Table of calculated volume per atom and minimum direct gap: crystals of space group C2/m

Listed below are the volume per atom and minimum direct gap of 10 crystals of space group C2/m, as calculated with vdW-DF-cx in SIESTA.

| crystal | volume per atom (Å³) | minimum direct gap (eV) |
|---|---|---|
| Li5TaO5 | 10.0 | 3.83 |
| TiO2 | 12.0 | 2.95 |
| Sr2HfSnO6 | 13.6 | 3.77 |
| Y2O3 | 13.6 | 4.22 |
| InBiO3 | 15.1 | 1.70 |
| Ge2OF2 | 15.6 | 3.31 |
| Ba2LaNbO6 | 16.0 | 3.17 |
| WMoS4 | 17.6 | 1.56 |
| Ge6Te3Se2S | 24.4 | 0.30 |
| AgAsBr4 | 28.0 | 1.06 |

In most cases, the minimum direct gap is smaller where the volume per atom is larger. One deviation is seen for Ge2OF2 compared with TiO2: the volume per atom is larger for Ge2OF2 (15.6 Å³) than for TiO2 (12.0 Å³), whereas the minimum direct gap of Ge2OF2 (3.31 eV) is larger than that of TiO2 (2.95 eV). The volume per atom is largest for AgAsBr4 (28.0 Å³) and smallest for Li5TaO5 (10.0 Å³). A mean volume per atom of 13.7 Å³ is obtained for the 7 crystals that contain oxygen, and one of 23.3 Å³ for the rest.